### Data for films that contain arsenic: calculated work function, mean nearest-neighbour distance and surface energy

We calculated the work function, mean nearest-neighbour distance and surface energy of 9 films that contain arsenic with r2SCAN. The calculations were run in the unnamed code, and the results are collected in the table below.

| crystal | crystal structure | film | work function (eV) | mean nearest-neighbour distance (Å) | surface energy (J/m²) |
|---|---|---|---|---|---|
| BaPdAs(11-20) | P-6m2 | 4.3 Å | 3.469 | 2.64 | 0.827 |
| NbSiAs(100) | P4/nmm | 10.4 Å | 4.475 | 2.58 | 1.970 |
| VCrAs2(010) | Pmc2_1 | 18.5 Å | 3.407 | 2.38 | 2.217 |
| LaAs(110) | rock salt | 11.0 Å | 3.319 | 3.01 | 1.242 |
| CuSiAsS(11-20) | R3m | 5.6 Å | 5.365 | 2.21 | 0.670 |
| ScPd7As2(100) | I4/mmm | 8.0 Å | 4.476 | 2.53 | 1.314 |
| BaCu4As2(10-10) | R-3m | 3.6 Å | 3.608 | 2.46 | 0.975 |
| CuGe2As3(010) | Cc | 17.8 Å | 4.742 | 2.37 | 0.738 |
| NiAs(11-20) | NiAs type | 5.5 Å | 4.951 | 2.32 | 1.149 |

The largest work function in the table belongs to CuSiAsS(11-20) (5.365 eV). The smallest work function belongs to LaAs(110) (3.319 eV). The mean nearest-neighbour distance and the work function tend to run in opposite directions here. Where the mean nearest-neighbour distance is larger, the work function is mostly smaller. NbSiAs(100) and VCrAs2(010) show an exception. The mean nearest-neighbour distance is larger for NbSiAs(100) (2.58 Å, against 2.38 Å for VCrAs2(010)), yet the work function of NbSiAs(100) is larger: 4.475 eV against 3.407 eV. A similar mean nearest-neighbour distance does not guarantee a similar work function. For VCrAs2(010) and CuGe2As3(010) the mean nearest-neighbour distance is 2.38 Å and 2.37 Å, while the work function is 3.407 eV and 4.742 eV.